**Numerical experiment: band gaps of crystals that contain tin**

The following table gives the band gaps of 6 crystals that contain tin. The values are results of r2SCAN+SOC calculations carried out in the unnamed plane-wave code. Structural relaxation preceded these calculations and was done with r2SCAN+rVV10. Mean atomic masses were obtained from the formulae rather than computed.

| crystal | mean atomic mass (u) | band gap (eV) |
|---|---|---|
| NbSn3S8 (P-3m1) | 58.8 | 0.00 |
| SnTe (Pnma) | 123.2 | 0.25 |
| Sr2GeSnF8 (P4mm) | 43.2 | 4.08 |
| GeSn5C4 (R3m) | 71.4 | 0.00 |
| Ca2GeSnF8 (P4mm) | 35.3 | 4.12 |
| Ba2GeSnF8 (P4mm) | 51.5 | 3.94 |

Down the group the band gap falls at each step: Ca2GeSnF8 4.12 eV, Sr2GeSnF8 4.08 eV, Ba2GeSnF8 3.94 eV. On the whole, the band gap is smaller where the mean atomic mass is higher. A departure from this is found for SnTe and NbSn3S8. Although the mean atomic mass of SnTe is higher (123.2 u versus 58.8 u), its band gap is larger (0.25 eV versus 0.00 eV). A mean band gap of 4.05 eV is found for the 3 crystals that contain fluorine, and of 0.08 eV for the rest.